Crystals with the hcp structure, calculated volume per atom, density of states near the Fermi level, density and lattice parameter c

This table holds calculated values of the volume per atom, density of states near the Fermi level, density and lattice parameter c for 10 crystals with the hcp structure. All calculations used optB88-vdW and were run in VASP 6.6.1.

| crystal | volume per atom (Å³) | DOS within 0.2 eV of the Fermi level (states/eV per atom) | density (g/cm³) | c (Å) |
|---|---|---|---|---|
| La | 36.61 | 1.921 | 6.30 | 6.06 |
| Y | 31.93 | 1.975 | 4.62 | 5.62 |
| In | 27.71 | 0.473 | 6.88 | 5.43 |
| Zr | 23.11 | 1.142 | 6.55 | 5.16 |
| Ta | 18.63 | 1.290 | 16.13 | 5.15 |
| Hf | 22.10 | 0.820 | 13.41 | 5.03 |
| Ag | 17.60 | 0.279 | 10.18 | 4.83 |
| Pt | 15.87 | 1.978 | 20.41 | 4.79 |
| Re | 15.03 | 0.825 | 20.58 | 4.48 |
| Cu | 11.95 | 0.324 | 8.83 | 4.19 |

As a rule, the volume per atom tends to be smaller where the density is higher. Compare Ta and Cu: Ta has a higher density, 16.13 g/cm³ against 8.83 g/cm³, and still its volume per atom of 18.63 Å³ is larger than the 11.95 Å³ of Cu. Density is the mean atomic mass divided by the volume per atom. For Ta the volume per atom is larger than for Cu, yet Ta is denser, because its mean atomic mass of 180.95 u is above the 63.55 u of Cu.